# Crystals of three elements: calculated elastic constant C33, elastic constant C12, transverse speed of sound and volume per atom

Using SevenNet-l3i5 within SevenNet, we calculated the elastic constant C33, elastic constant C12, transverse speed of sound and volume per atom of 13 crystals of three elements. The results are collected in the table.

| crystal | C33 (GPa) | C12 (GPa) | transverse speed of sound (km/s) | volume per atom (Å³) |
|---|---|---|---|---|
| KYF4 (R-3m) | 71.2 | 43.10 | 2.81 | 16.550 |
| GeSeS (P4/mbm) | 87.8 | 68.50 | 2.05 | 21.947 |
| Zn2SeS (P3m1) | 114.2 | 50.10 | 2.32 | 21.980 |
| AlGaS3 (R-3) | 151.9 | 77.70 | 2.78 | 18.102 |
| Zn3TeO6 (R3) | 199.5 | 137.31 | 2.39 | 11.252 |
| Ru4SiGe3 (R3) | 246.0 | 104.51 | 2.28 | 14.422 |
| Al7Co4Ni3 (P3m1) | 246.5 | 114.24 | 2.76 | 12.947 |
| Cu2AgPt (R3m) | 248.7 | 169.18 | 1.96 | 14.535 |
| ScTaS2 (P-3m1) | 277.8 | 81.64 | 3.09 | 16.379 |
| TiTaCo6 (P-6m2) | 329.8 | 193.73 | 2.35 | 11.875 |
| Cu2PtIr (R3m) | 330.8 | 204.88 | 2.15 | 13.847 |
| CrFeB2 (I4_1md) | 360.1 | 231.70 | 4.25 | 8.283 |
| VAl3O6 (R-3) | 374.9 | 174.44 | 5.04 | 9.245 |

The largest volume per atom in the table, 21.980 Å³, belongs to Zn2SeS, and the smallest, 8.283 Å³, to CrFeB2. In general, the elastic constant C12 is lower where the volume per atom is larger, although the relation is not strict. One departure from the trend concerns Cu2PtIr and Zn3TeO6: the volume per atom of Cu2PtIr is larger (13.847 Å³ versus 11.252 Å³), yet its elastic constant C12 (204.88 GPa) is higher than that of Zn3TeO6 (137.31 GPa).